## Computed mean nearest-neighbour distance and elastic constant C44 for crystals that contain scandium

Here are 12 crystals that contain scandium. We calculated their mean nearest-neighbour distance and elastic constant C44 with PET-OMat-S, using UPET.

| crystal | structure | mean nearest-neighbour distance (Å) | C44 (GPa) |
|---|---|---|---|
| LiScTe2 | R-3m | 2.96 | 18 |
| ScAlCdAg | F-43m | 2.92 | 47 |
| ScTaMo4 | F-43m | 2.81 | 65 |
| ScPtSb | half-Heusler | 2.77 | 61 |
| ScTlS2 | R-3m | 2.76 | 27 |
| ScCo | CsCl type | 2.70 | 56 |
| Y2Sc2Si3 | P-6m2 | 2.65 | 23 |
| ScVInC | P-6m2 | 2.36 | 59 |
| LuSc4N5 | I4/m | 2.25 | 154 |
| Sc2AlInN4 | R-3m | 2.21 | 92 |
| YSc2Al2N5 | R-3m | 2.19 | 115 |
| ScH2 | fluorite | 2.07 | 67 |

The mean nearest-neighbour distance runs from 2.07 Å for ScH2 up to 2.96 Å for LiScTe2. Put the mean nearest-neighbour distance next to the elastic constant C44. Mostly, when one goes up, the other goes down. The trend isn't perfect. Compare ScTaMo4 with Y2Sc2Si3. Mean nearest-neighbour distance: 2.81 Å and 2.65 Å. Elastic constant C44: 65 GPa and 23 GPa. So ScTaMo4 has the larger mean nearest-neighbour distance, but its elastic constant C44 is higher.